**Computed formation energy, density and volume per atom: crystals that contain lutetium**

In the table, 8 crystals that contain lutetium are given with their formation energy, density and volume per atom, which were obtained from PBEsol calculations in GPAW. The mean atomic mass is not a calculated result but follows from the formula.

| crystal | formation energy (eV/atom) | density (g/cm³) | mean atomic mass (u) | volume per atom (Å³) |
|---|---|---|---|---|
| LuScTi2O7 (C2/c) | -3.34 | 4.768 | 39 | 13.54 |
| LaLu4Sc3S12 (Pm) | -1.97 | 5.301 | 68 | 21.27 |
| Lu3YO6 (R3) | -3.51 | 8.194 | 71 | 14.38 |
| LuAgSi (P-62m) | -0.63 | 9.378 | 104 | 18.35 |
| LuScGaAu (F-43m) | -0.72 | 10.135 | 122 | 19.93 |
| Lu3InP (Pm-3m) | -0.67 | 8.746 | 134 | 25.47 |
| Lu4Ag2AuIr (R-3m) | -0.62 | 13.271 | 163 | 20.41 |
| Lu4CdPt (F-43m) | -0.59 | 11.717 | 168 | 23.79 |

When the crystals are compared by mean atomic mass, those with the higher values are mostly found to have a higher density too. An exception is found for Lu3InP and LuAgSi: the mean atomic mass of Lu3InP is higher (134 u against 104 u), yet its density is lower (8.746 g/cm³ against 9.378 g/cm³).

For Lu3InP and LuAgSi, the ordering in density is set by the volume per atom. The atoms of Lu3InP take up more room (25.47 Å³ against 18.35 Å³), and this outweighs their higher mass, since density is the ratio of the two. Averaged over the 3 crystals that contain scandium, the density is 6.735 g/cm³. For the remaining crystals, the average is 10.261 g/cm³.